Calculations with RPBE in SIESTA 5.4.2 gave the volume per atom and density listed here for 14 crystals of space group P-6m2.

| crystal | volume per atom (Å³) | density (g/cm³) |
|---|---|---|
| Mg7Cd | 22.96 | 2.55 |
| MgSi3 | 16.89 | 2.67 |
| Sc6BiSb | 24.04 | 5.18 |
| InCd3As2P | 27.17 | 5.52 |
| La2AlBiO6 | 16.72 | 6.05 |
| KAgMo2C2 | 16.27 | 6.17 |
| Mn2BiBr | 26.49 | 6.25 |
| La2InBiO6 | 17.85 | 6.49 |
| Nb2VN3 | 10.41 | 7.41 |
| Zr3HfN4 | 12.28 | 8.59 |
| NaAuHg | 22.77 | 10.22 |
| Co3Ni3WMo | 11.99 | 10.95 |
| Co6WMo | 11.82 | 11.12 |
| VW2N3 | 10.00 | 12.75 |

Of all entries, VW2N3 has the highest density (12.75 g/cm³) and Mg7Cd the lowest (2.55 g/cm³). Where the volume per atom is larger, the density is mostly lower. Mn2BiBr and MgSi3 go against this tendency. The volume per atom of Mn2BiBr is larger (26.49 Å³ against 16.89 Å³), yet its density is higher: 6.25 g/cm³ against 2.67 g/cm³. Although its atoms take up more room, Mn2BiBr is denser than MgSi3. The reason is the mean atomic mass: 99.7 u for Mn2BiBr against 27.1 u for MgSi3. Density is mean atomic mass over volume per atom, and here the mass outweighs the volume. NaAuHg and KAgMo2C2 also break the tendency: NaAuHg has the larger volume per atom (22.77 Å³ against 16.27 Å³), yet its density is higher (10.22 g/cm³ against 6.17 g/cm³). Density is mean atomic mass divided by volume per atom. For NaAuHg the volume per atom is larger than for KAgMo2C2, but the mean atomic mass is higher, 140.2 u against 60.5 u. This makes NaAuHg the denser of the two. Averaged over the 3 crystals that contain tungsten, the density is 11.61 g/cm³. For the rest it is 6.10 g/cm³.